Table of mean nearest-neighbour distance, density, shear modulus and bulk modulus for crystals of space group P6_3/mmc

Values of mean nearest-neighbour distance, density, shear modulus and bulk modulus for 10 crystals of space group P6_3/mmc follow. They were calculated with r2SCAN in GPAW 26.7.0.

```
crystal  mean nearest-neighbour distance (Å)  density (g/cm³)  shear modulus (GPa)  bulk modulus (GPa)
CsBr                                   3.592              2.9                 2.19                   9
CsF                                    2.905              3.8                 5.02                  20
NaAuTe                                 2.940              7.2                12.76                  36
CsLiS                                  2.853              3.4                17.27                  26
TiGe                                   2.517              4.7                20.17                  88
KLiS                                   2.716              1.9                21.81                  30
Al                                     2.822              2.8                38.27                  92
Si                                     2.355              2.3                67.41                  96
AlN                                    1.902              3.5               133.06                 223
C                                      1.537              3.5               555.26                 455
```

As the mean nearest-neighbour distance rises, the shear modulus mostly falls. The trend does not hold for Al and TiGe. Al has the larger mean nearest-neighbour distance, 2.822 Å against 2.517 Å, but its shear modulus is higher, 38.27 GPa against 20.17 GPa. The shear modulus is highest for C (555.26 GPa) and lowest for CsBr (2.19 GPa).